### Band gap, electron affinity and ionisation energy across films that contain oxygen

The table lists band gap, electron affinity and ionisation energy for 11 films that contain oxygen. All values were calculated with PBE in VASP 6.6.1. The crystal structures were relaxed beforehand with PBEsol.

```
crystal          crystal structure    film  band gap (eV)  electron affinity (eV)  ionisation energy (eV)
YTaO4(010)                    P2/c  16.3 Å            4.1                    3.47                   7.599
ZrHfO4(010)                     Pc   5.2 Å            4.0                    3.34                   7.290
Mg2As2O7(110)                 C2/m   5.1 Å            3.4                    4.24                   7.650
TaBO4(110)                I4_1/amd  13.2 Å            3.4                    4.61                   8.002
TaBiO4(110)               I4_1/amd   5.3 Å            3.2                    4.21                   7.433
ZrTiO4(110)                 Pmc2_1  10.7 Å            3.2                    4.17                   7.323
ScZnAlO4(11-20)                R3m   6.5 Å            2.6                    2.74                   5.359
TiO2(001)                     C2/m  18.8 Å            2.6                    4.38                   6.951
NbGaO4(010)                   Cmmm  13.4 Å            1.9                    5.26                   7.184
GeO2(101)                   rutile   9.7 Å            1.6                    5.83                   7.413
HgSO4(100)                  Pmn2_1   9.8 Å            1.5                    6.06                   7.567
```

There is a tendency here. A larger electron affinity mostly means a smaller band gap. The tendency does not hold for Mg2As2O7(110) and ScZnAlO4(11-20). The electron affinity is 4.24 eV for Mg2As2O7(110) and 2.74 eV for ScZnAlO4(11-20). The band gap is 3.4 eV for Mg2As2O7(110) and 2.6 eV for ScZnAlO4(11-20), so larger for Mg2As2O7(110).